**Maximum zone-centre phonon frequency without LO shift, minimum optical phonon frequency and volume per atom of crystals of two elements**

Here are the maximum zone-centre phonon frequency without LO shift, minimum optical phonon frequency and volume per atom I got for 12 crystals of two elements. All values were calculated in SevenNet 0.13.0 with SevenNet-0.

```json
[
  {"crystal": "SiO2 (P4_2/mnm)", "max. phonon at Γ, no LO shift (cm⁻¹)": 963.89, "min. optical phonon at Γ (cm⁻¹)": 252.0, "volume per atom (Å³)": 8.0},
  {"crystal": "Co4B3 (C2/c)", "max. phonon at Γ, no LO shift (cm⁻¹)": 711.60, "min. optical phonon at Γ (cm⁻¹)": 104.9, "volume per atom (Å³)": 8.3},
  {"crystal": "Al2Ru (CdI2 type)", "max. phonon at Γ, no LO shift (cm⁻¹)": 418.41, "min. optical phonon at Γ (cm⁻¹)": 126.8, "volume per atom (Å³)": 14.5},
  {"crystal": "NiSi2 (fluorite)", "max. phonon at Γ, no LO shift (cm⁻¹)": 308.07, "min. optical phonon at Γ (cm⁻¹)": 210.3, "volume per atom (Å³)": 13.4},
  {"crystal": "BaSi2 (P6/mmm)", "max. phonon at Γ, no LO shift (cm⁻¹)": 251.99, "min. optical phonon at Γ (cm⁻¹)": -31.9, "volume per atom (Å³)": 25.7},
  {"crystal": "Ni3Pt (Cu3Au type)", "max. phonon at Γ, no LO shift (cm⁻¹)": 230.75, "min. optical phonon at Γ (cm⁻¹)": 126.5, "volume per atom (Å³)": 12.1},
  {"crystal": "TaCo3 (Cu3Au type)", "max. phonon at Γ, no LO shift (cm⁻¹)": 200.66, "min. optical phonon at Γ (cm⁻¹)": 107.7, "volume per atom (Å³)": 12.1},
  {"crystal": "Sn6O (P-31m)", "max. phonon at Γ, no LO shift (cm⁻¹)": 191.39, "min. optical phonon at Γ (cm⁻¹)": -28.1, "volume per atom (Å³)": 23.4},
  {"crystal": "AgPd (WC type)", "max. phonon at Γ, no LO shift (cm⁻¹)": 185.44, "min. optical phonon at Γ (cm⁻¹)": 63.6, "volume per atom (Å³)": 16.6},
  {"crystal": "V3Sb7 (Im-3m)", "max. phonon at Γ, no LO shift (cm⁻¹)": 152.21, "min. optical phonon at Γ (cm⁻¹)": 36.8, "volume per atom (Å³)": 22.4},
  {"crystal": "TaCd3 (Cu3Au type)", "max. phonon at Γ, no LO shift (cm⁻¹)": 146.95, "min. optical phonon at Γ (cm⁻¹)": 90.9, "volume per atom (Å³)": 20.1},
  {"crystal": "Cd4Ag5 (I4/mmm)", "max. phonon at Γ, no LO shift (cm⁻¹)": 121.57, "min. optical phonon at Γ (cm⁻¹)": 59.0, "volume per atom (Å³)": 19.5}
]
```

BaSi2 had the largest volume per atom in the table (25.7 Å³), and SiO2 had the smallest volume per atom (8.0 Å³). Crystals with a higher minimum optical phonon frequency mostly had a smaller volume per atom. One exception was Al2Ru: its minimum optical phonon frequency was higher than that of Co4B3 (126.8 cm⁻¹ against 104.9 cm⁻¹), yet its volume per atom was larger (14.5 Å³ against 8.3 Å³). Where the phonon table showed a negative frequency, this was the usual way of writing an imaginary frequency, and it showed that the structure was not stable in this form.